**Computed distance to the site's neighbours and maximum atomic spin moment of carbon-doped crystals that contain nitrogen**

This table covers 10 carbon-doped crystals that contain nitrogen. The distance to the site's neighbours and maximum atomic spin moment shown for each were calculated with PBE, with GPAW as the code.

```
crystal,crystal structure,defect,mean distance to neighbours (Å),max. spin moment of an atom (μB)
H4NF,P6_3mc,"C-doped, cell of 36 atoms",1.2321,0.26
SiGeN2O,Cm,"C-doped, cell of 30 atoms",1.8807,0.26
NaH2N,Fddd,"C-doped, cell of 32 atoms",1.1200,0.25
Ge3N4,P6_3/m,"C-doped, cell of 28 atoms",1.9238,0.25
Si3Ge3N8,P-6,"C-doped, cell of 28 atoms",1.8654,0.24
Si5GeN8,I-4,"C-doped, cell of 28 atoms",1.8498,0.23
Si2GeN4,I-42d,"C-doped, cell of 28 atoms",1.8653,0.23
Si3N4,I-43d,"C-doped, cell of 28 atoms",1.8341,0.22
BaSi6N8,Imm2,"C-doped, cell of 30 atoms",1.7775,0.21
AlN,wurtzite,"C-doped, cell of 36 atoms",1.9697,0.17
```

For the distance to the site's neighbours, the range runs from 1.1200 Å for C-doped NaH2N up to 1.9697 Å for C-doped AlN. The distance to the site's neighbours does not follow the maximum atomic spin moment in any obvious way here. On average, the distance to the site's neighbours is 1.8770 Å for the 5 crystals that contain germanium and 1.5867 Å for all others.